# Films that contain manganese and their calculated density of states near the Fermi level and maximum atomic spin moment

PBE calculations with FLEUR MaX-R8.1 were performed for 11 films that contain manganese, and the resulting density of states near the Fermi level and maximum atomic spin moment are given in the table.

```
crystal,crystal structure,film,DOS within 0.2 eV of the Fermi level (states/eV per atom),max. spin moment of an atom (μB)
Nb5V2Mn3(010),–,"11 Å, V at the surface",1.1,1.9
Mn3Zn3Te4Se2(10-10),–,"11 Å, Se at the surface",0.3,4.2
MnCoPd2(110),Pmmm,8.9 Å,1.0,4.0
MnCuSb(100),–,"8 Å, Mn at the surface",0.8,3.7
Mn2ZnAl(110),P4/mmm,7.7 Å,0.9,3.3
MnZnNi2(110),–,"8 Å, Mn at the surface",0.6,3.8
MnFe4(111),–,"8 Å, Mn at the surface",1.3,4.0
Li3Mn2Ag5(110),–,"11 Å, Mn at the surface",0.5,4.1
Mn2Cd3(001),–,"11 Å, Mn at the surface",0.8,4.1
MnReW2(010),–,"9 Å, Mn at the surface",1.0,3.0
MnO(110),rock salt,9.4 Å,0.6,4.2
```

A broad inverse correlation between density of states near the Fermi level and maximum atomic spin moment is observed, with a higher density of states near the Fermi level mostly going together with a smaller maximum atomic spin moment. One counterexample is found in MnFe4(111), whose density of states near the Fermi level is higher than that of Mn2ZnAl(110) (1.3 states/eV per atom against 0.9 states/eV per atom) while its maximum atomic spin moment is larger (4.0 μB against 3.3 μB).